Below are the maximum atomic spin moment, volume per atom and band gap of 6 crystals that contain chlorine, all calculated with LDA using GPAW.

| crystal | max. spin moment of an atom (μB) | volume per atom (Å³) | band gap (eV) |
|---|---|---|---|
| TiClF (P6_3/mmc) | 0.552 | 18.255 | 0.0 |
| TiClF3 (cubic perovskite) | 0.000 | 11.868 | 0.0 |
| ZrTiCl2F2 (P-6m2) | 0.695 | 19.933 | 0.0 |
| Cu2Cl3 (R-3c) | 0.233 | 16.917 | 0.0 |
| TiBrCl (P4/nmm) | 1.383 | 20.154 | 0.3 |
| ZrTiCl2F2 (P-3m1) | 0.818 | 19.986 | 0.0 |

Here the maximum atomic spin moment and the volume per atom give one and the same ranking of the crystals. The largest volume per atom in the table belongs to TiBrCl (20.154 Å³), the smallest to TiClF3 (11.868 Å³).

With LDA, calculated band gaps usually come out smaller than the measured values.